### A table of crystals that contain oxygen and their volume per atom, bulk modulus, shear modulus and Debye temperature

This table covers 17 crystals that contain oxygen. Its columns show the volume per atom, bulk modulus, shear modulus and Debye temperature. Each value is the result of a calculation with MACE-MPA-0, done in MACE.

| crystal | structure | volume per atom (Å³) | bulk modulus (GPa) | shear modulus (GPa) | elastic Debye temperature (K) |
|---|---|---|---|---|---|
| CaSiO3 | cubic perovskite | 9.351 | 225 | 169.82 | 1000.8 |
| HfWO4 | P4/mmm | 10.812 | 276 | 97.59 | 452.2 |
| AlCoNO | Pmc2_1 | 11.443 | 122 | 42.82 | 473.6 |
| YAlO3 | R-3 | 11.554 | 170 | 69.54 | 566.6 |
| LuMgNO | P4/mmm | 11.829 | 182 | 140.58 | 602.5 |
| MgTiGeSnO6 | R3 | 12.109 | 113 | 50.51 | 463.9 |
| NaSbO3 | cubic perovskite | 12.469 | 149 | 99.62 | 626.2 |
| Y2CuO4 | I4/mmm | 12.742 | 150 | 56.57 | 451.0 |
| MgZnSn2O6 | Cm | 12.829 | 42 | 29.06 | 324.2 |
| Mg3HgO4 | Cm | 13.524 | 94 | 32.69 | 352.7 |
| KNbO3 | R3m | 13.724 | 95 | 29.19 | 362.5 |
| Zr2HfTaO8 | C222 | 14.104 | 151 | 28.04 | 288.6 |
| MgZn3Cd4O8 | P1 | 14.473 | 106 | 28.10 | 305.5 |
| Ba2ScTaO6 | Amm2 | 14.571 | 125 | 77.46 | 456.4 |
| LuTaPb2O6 | R3 | 15.561 | 111 | 36.01 | 264.7 |
| CaZnCd2O4 | P-42m | 15.960 | 89 | 20.62 | 268.2 |
| Si3Se2O4 | C2 | 18.167 | 69 | 29.76 | 391.9 |

There is a clear trend. A larger volume per atom tends to come with a lower Debye temperature. A few crystals may break it. NaSbO3 and HfWO4 go against the trend. The volume per atom is 12.469 Å³ for NaSbO3 and 10.812 Å³ for HfWO4. But the Debye temperature is 626.2 K for NaSbO3 and 452.2 K for HfWO4, so it is higher for NaSbO3. A further case involves Ba2ScTaO6 and MgZnSn2O6. With a volume per atom of 14.571 Å³, Ba2ScTaO6 is ahead of MgZnSn2O6, which has 12.829 Å³. But the Debye temperature of Ba2ScTaO6 comes to 456.4 K, and that of MgZnSn2O6 to 324.2 K. So the Debye temperature of Ba2ScTaO6 is higher. At the top for volume per atom stands Si3Se2O4, with 18.167 Å³. At the bottom stands CaSiO3, with 9.351 Å³.